### Calculated mean nearest-neighbour distance and density for crystals that contain tin

For this table we calculated the mean nearest-neighbour distance and density of 7 crystals that contain tin, using r2SCAN as implemented in VASP 6.6.1.

| crystal | mean nearest-neighbour distance (Å) | density (g/cm³) |
|---|---|---|
| AgAuSn2 (Pnnm) | 2.8354 | 9.767 |
| BaPtSn (P2_13) | 2.8284 | 8.204 |
| Ge3Sn2Pb7 (P3m1) | 2.7967 | 7.424 |
| La2Zn6Ge2Sn (Amm2) | 2.6719 | 7.021 |
| Cd4GeSn3As8 (C2) | 2.5741 | 5.546 |
| Si5Ge6Sn (P-4m2) | 2.4302 | 4.274 |
| BeHgSn2As4 (I-4) | 2.4213 | 6.149 |

At the upper end of the mean nearest-neighbour distance range is AgAuSn2, with 2.8354 Å. At the lower end is BeHgSn2As4, with 2.4213 Å. On the whole, density and mean nearest-neighbour distance rise together here: a higher density usually comes with a larger mean nearest-neighbour distance. One exception is BeHgSn2As4. Its density is higher than that of Cd4GeSn3As8 (6.149 g/cm³ against 5.546 g/cm³), yet its mean nearest-neighbour distance is smaller (2.4213 Å against 2.5741 Å).